### Calculated surface energy and band gap for films with (010) faces that contain antimony

Listed below are 7 films with (010) faces that contain antimony. Their surface energy and band gap were calculated in GPAW 26.7.0 with PBE.

```
crystal           crystal structure    film  surface energy (J/m²)  band gap (eV)
NiSb2(010)                     Pnnm   6.4 Å                  0.842            0.0
Ga3Sb2As(010)                  Imm2  19.3 Å                  0.451            0.2
Ga5SbAs4(010)                    Cm   6.2 Å                  0.552            0.3
In3Sb2As(010)                  Imm2   6.9 Å                  0.401            0.4
AlGaSbAs(010)                    Cm  10.5 Å                  0.484            0.9
BiSb3Te4S2(010)                  Cm   4.2 Å                  0.216            1.5
In2Sb2Te5Se(010)                 Cm   4.3 Å                  0.069            1.7
```

Surface energy is highest for NiSb2(010) (0.842 J/m²) and lowest for In2Sb2Te5Se(010) (0.069 J/m²). On the whole, the higher the surface energy, the smaller the band gap. Ga5SbAs4(010) and Ga3Sb2As(010) go against this. Ga5SbAs4(010) has the higher surface energy (0.552 J/m² against 0.451 J/m²) but a larger band gap (0.3 eV against 0.2 eV).